Films that contain oxygen: minimum direct gap, electron affinity and ionisation energy

The table lists the minimum direct gap, electron affinity and ionisation energy of 14 films that contain oxygen, calculated with PBE+D3 in CP2K 2026.2. Before these calculations, the structures were relaxed with a different method, PBE.

```
crystal	crystal structure	film	minimum direct gap (eV)	electron affinity (eV)	ionisation energy (eV)
Mg5CdO6(100)	C2/m	9.2 Å	0.96	3.60	4.55
Zn6Cd2S7O(11-20)	–	8 Å, O at the surface	1.94	4.03	5.97
SnCO4(100)	I-4	7.3 Å	2.45	5.76	8.09
ZnAlInO4(11-20)	R3m	6.6 Å	1.78	4.58	6.29
AlInO3(11-20)	R3c	5.2 Å	1.50	5.00	6.50
Ga2O3(0001)	R-3c	4.5 Å	2.26	3.94	6.17
NaLaO2(110)	I4_1/amd	5.1 Å	1.02	1.92	2.91
Mg3Zn2O5(100)	C2/m	17.5 Å	0.29	3.97	4.25
GeSnO4(110)	I4_1md	9.4 Å	1.36	6.69	8.05
Na2BiSbO4(100)	C2	5.9 Å	2.07	3.25	5.32
Zn3Te2O(10-10)	–	11 Å, O at the surface	0.58	4.58	5.16
MgSnO2(100)	P4/nmm	6.2 Å	1.85	3.72	5.52
CuBiSeO(100)	P4/nmm	7.9 Å	0.51	3.86	4.34
GeO2(100)	Pbcn	6.6 Å	1.97	6.52	8.36
```

Crystals with a larger minimum direct gap mostly have a higher ionisation energy as well. Compared with GeSnO4(110), Na2BiSbO4(100) has a larger minimum direct gap (2.07 eV against 1.36 eV) but a lower ionisation energy (5.32 eV against 8.05 eV), which runs against the trend. Likewise, Zn6Cd2S7O(11-20) has a larger minimum direct gap than AlInO3(11-20) (1.94 eV and 1.50 eV), while its ionisation energy is lower, with 5.97 eV compared with 6.50 eV.